Computed values of the minimum direct gaps are given for 18 crystals of space group P3m1 that contain sulfur. We used LDA within SIESTA. All structures had been relaxed with r2SCAN+D3(BJ) before these calculations. Unlike the other columns, the mean atomic mass comes from the formula.

```
crystal      minimum direct gap (eV)  mean atomic mass (u)
Al4Se3S                        2.029                  47.1
WMoSe2S2                       1.406                  83.6
W3MoTe4S4                      1.272                 107.2
SnSeS                          1.217                  76.6
W2Mo2Se7S                      1.206                  95.4
W3MoSeS7                       1.124                  79.2
W4Se5S3                        1.078                 102.2
MoSeS                          1.071                  69.0
Ga8Se5S3                       1.010                  65.6
Mo4Se7S                        0.999                  80.7
HfSeS                          0.969                  96.5
GaInS2                         0.924                  62.2
Zr2Hf3Se7S3                    0.883                  91.1
Ga4Se3S                        0.873                  68.5
Ga7InSe7S                      0.740                  74.2
GaIn3Se3S                      0.375                  85.4
In4Se3S                        0.284                  91.0
Zn3In2S6                       0.171                  56.2
```

The mean atomic mass and the minimum direct gap show no clear relation in this table. Al4Se3S has the largest minimum direct gap in the table, at 2.029 eV. Zn3In2S6 has the smallest, at 0.171 eV.